Calculated formation energy and band gap on the k-point mesh are given here for 9 crystals that contain iron. The method is PBE+U, and the program is VASP. Gaps under 0.1 eV are given as zero.

```
crystal       structure  formation energy (eV/atom)  gap on the k-point mesh (eV)
Sr5Fe2WO10       I4/mmm                       -2.45                          0.00
MnFeAuO4           Pnma                       -1.14                          0.00
Sc2Mn2Fe2O9      P2_1/c                       -2.36                          1.46
Li5Fe7O12            C2                       -1.88                          1.83
Ba3TiFe2O8         Ama2                       -2.76                          1.99
Li5Fe5Ni2O12         C2                       -1.83                          2.12
Rb2FeSi2O6       C222_1                       -2.67                          2.66
Ca2FeSi2O7      P-42_1m                       -3.10                          2.77
CsGaFeF6           Imma                       -2.93                          2.93
```

The band gap on the k-point mesh and the formation energy tend to move in opposite directions in this table. The tendency fails for Li5Fe5Ni2O12 and Sr5Fe2WO10. The band gap on the k-point mesh is 2.12 eV for Li5Fe5Ni2O12 and 0.00 eV for Sr5Fe2WO10. The formation energy is -1.83 eV/atom for Li5Fe5Ni2O12 and -2.45 eV/atom for Sr5Fe2WO10, so that of Li5Fe5Ni2O12 is higher.